The entries in the table are the Fermi velocity and density of states near the Fermi level of 9 crystals of space group P6/mmm, computed with PBE in Elk 10.4.9. Before these calculations, the structures were relaxed with a different method, PBEsol. No calculation enters the mean atomic mass. It follows from the formula of each crystal.

```json
[
  {"crystal": "NbB2", "mean atomic mass (u)": 38, "mean Fermi velocity (×10⁵ m/s)": 8.330, "DOS within 0.2 eV of the Fermi level (states/eV per atom)": 0.3},
  {"crystal": "SrGa2", "mean atomic mass (u)": 76, "mean Fermi velocity (×10⁵ m/s)": 5.527, "DOS within 0.2 eV of the Fermi level (states/eV per atom)": 0.4},
  {"crystal": "TaB2", "mean atomic mass (u)": 68, "mean Fermi velocity (×10⁵ m/s)": 8.828, "DOS within 0.2 eV of the Fermi level (states/eV per atom)": 0.3},
  {"crystal": "BaAs2", "mean atomic mass (u)": 96, "mean Fermi velocity (×10⁵ m/s)": 4.133, "DOS within 0.2 eV of the Fermi level (states/eV per atom)": 0.5},
  {"crystal": "NaAu2", "mean atomic mass (u)": 139, "mean Fermi velocity (×10⁵ m/s)": 12.802, "DOS within 0.2 eV of the Fermi level (states/eV per atom)": 0.2},
  {"crystal": "Zr", "mean atomic mass (u)": 91, "mean Fermi velocity (×10⁵ m/s)": 3.337, "DOS within 0.2 eV of the Fermi level (states/eV per atom)": 1.0},
  {"crystal": "MoB2", "mean atomic mass (u)": 39, "mean Fermi velocity (×10⁵ m/s)": 6.550, "DOS within 0.2 eV of the Fermi level (states/eV per atom)": 0.5},
  {"crystal": "CaSi2", "mean atomic mass (u)": 32, "mean Fermi velocity (×10⁵ m/s)": 6.583, "DOS within 0.2 eV of the Fermi level (states/eV per atom)": 0.5},
  {"crystal": "VB2", "mean atomic mass (u)": 24, "mean Fermi velocity (×10⁵ m/s)": 5.002, "DOS within 0.2 eV of the Fermi level (states/eV per atom)": 0.4}
]
```

Of the crystals listed, NaAu2 has the highest Fermi velocity, 12.802 ×10⁵ m/s, and Zr the lowest, 3.337 ×10⁵ m/s. On the whole, the density of states near the Fermi level is lower where the Fermi velocity is higher. An exception is found in CaSi2 and VB2, where the crystal with the higher Fermi velocity, CaSi2 (6.583 ×10⁵ m/s against 5.002 ×10⁵ m/s), has the higher density of states near the Fermi level, 0.5 states/eV per atom against 0.4 states/eV per atom.